**A table of band gap, bulk modulus, shear modulus and lattice parameter c for crystals with the wurtzite structure that contain selenium**

The values in the table are the band gap, bulk modulus, shear modulus and lattice parameter c of 6 crystals with the wurtzite structure that contain selenium, each calculated with PBE in VASP.

| crystal | band gap (eV) | bulk modulus (GPa) | shear modulus (GPa) | c (Å) |
|---|---|---|---|---|
| FeSe | 0.0 | 40.25 | 10.7 | 6.68 |
| HgSe | 0.0 | 42.23 | 13.4 | 7.25 |
| CdSe | 0.5 | 44.63 | 14.7 | 7.16 |
| MgSe | 2.6 | 45.34 | 15.9 | 6.86 |
| ZnSe | 1.2 | 56.91 | 26.7 | 6.65 |
| BeSe | 3.3 | 74.92 | 52.5 | 6.02 |

- Crystals with a larger band gap mostly had a higher bulk modulus as well.
- Not every pair followed this tendency. MgSe had the larger band gap (2.6 eV against 1.2 eV for ZnSe), yet its bulk modulus was lower: 45.34 GPa against 56.91 GPa.
- Along the series ZnSe 1.2 eV, CdSe 0.5 eV, HgSe 0.0 eV, in which one element moved down a group of the periodic table, the band gap fell at every step.

The band gaps here came from PBE, which usually underestimates them compared with measurement.